For 7 crystals that contain lead, we calculated the density, formation energy and volume per atom with PBEsol, using VASP. The results are collected in the following table. Unlike the other columns, the mean atomic mass is simply worked out from the formula.

```
crystal     structure  mean atomic mass (u)  density (g/cm³)  formation energy (eV/atom)  volume per atom (Å³)
Sr2RuPbO6      P4/mmm                 57.95            6.975                     -1.7387                  13.8
Si8Pb5C           R3m                 90.91            6.886                      0.4419                  21.9
Ge3PbSe8         Cmmm                 88.07            5.864                      0.0869                  24.9
HfSnPb2O6        P4mm                 80.76            9.662                     -2.0753                  13.9
SnPb3F8         Pm-3m                 74.36            7.333                     -2.3213                  16.8
Zr2HfPb3O9         Pm                 75.10            8.700                     -2.5976                  14.3
Pb8Se5S3         Pmmm                134.29            8.125                     -0.5333                  27.4
```

- Of all crystals here, Zr2HfPb3O9 comes out with the lowest formation energy, -2.5976 eV/atom. At the other end is Si8Pb5C, with 0.4419 eV/atom.
- Crystals with a higher density mostly have a lower formation energy.
- This does not hold for Si8Pb5C and Ge3PbSe8. The density of Si8Pb5C is higher (6.886 g/cm³ against 5.864 g/cm³), but its formation energy of 0.4419 eV/atom is higher than the 0.0869 eV/atom of Ge3PbSe8.
- If you take only the 3 crystals that contain oxygen, the mean formation energy is -2.1372 eV/atom, compared with -0.5815 eV/atom for the rest.
- Compare Sr2RuPbO6 and Si8Pb5C: with a density of 6.975 g/cm³ and 6.886 g/cm³, they are very close, yet the formation energy is -1.7387 eV/atom for one and 0.4419 eV/atom for the other.